Mean nearest-neighbour distance, effective electron mass and formation energy across crystals that contain platinum

For 13 crystals that contain platinum, the mean nearest-neighbour distance, effective electron mass and formation energy below were calculated with PBE in the unnamed code. The mean atomic mass is not a calculated result but follows from the formula.

| crystal | structure | mean atomic mass (u) | mean nearest-neighbour distance (Å) | electron mass (mₑ) | formation energy (eV/atom) |
|---|---|---|---|---|---|
| Cs3KPt2C4 | P3m1 | 88 | 2.228 | 0.376 | -0.12 |
| Rb2PtBr3Cl3 | R3m | 79 | 2.705 | 0.710 | -1.20 |
| ZrPtSn | half-Heusler | 135 | 2.776 | 0.845 | -1.03 |
| Zr2PtSnS8 | C2/c | 63 | 2.481 | 0.729 | -0.90 |
| K2PtC2 | P-3m1 | 59 | 2.127 | 0.260 | -0.16 |
| Cs2PtBr3Cl3 | R3m | 90 | 2.736 | 0.864 | -1.24 |
| ZrPtS4 | Imma | 69 | 2.458 | 0.417 | -0.86 |
| HfPtSi | half-Heusler | 134 | 2.644 | 1.051 | -0.99 |
| ZnPt3SO5 | Pm | 76 | 2.043 | 0.595 | -0.61 |
| CsKPtBr3Cl3 | R3m | 79 | 2.684 | 0.755 | -1.20 |
| CsTlPtBr3Cl3 | R3m | 98 | 2.670 | 0.745 | -0.99 |
| CsRbPtBr3Cl3 | R3m | 84 | 2.722 | 0.788 | -1.22 |
| CsK3Pt2C4 | P3m1 | 69 | 2.166 | 0.308 | -0.13 |

The effective electron mass is largest for HfPtSi (1.051 mₑ) and smallest for K2PtC2 (0.260 mₑ). As a rule, a higher formation energy goes with a smaller effective electron mass in this table. Compare HfPtSi and Rb2PtBr3Cl3: the formation energy is -0.99 eV/atom against -1.20 eV/atom, the effective electron mass 1.051 mₑ against 0.710 mₑ, so HfPtSi combines a higher formation energy with an effective electron mass that is larger. Cs3KPt2C4 and K2PtC2 also deviate. The formation energy of Cs3KPt2C4 is higher (-0.12 eV/atom against -0.16 eV/atom), but its effective electron mass, 0.376 mₑ, is larger than the 0.260 mₑ of K2PtC2. Averaged over the 3 crystals that contain carbon, the effective electron mass is 0.315 mₑ. The remaining crystals average 0.750 mₑ.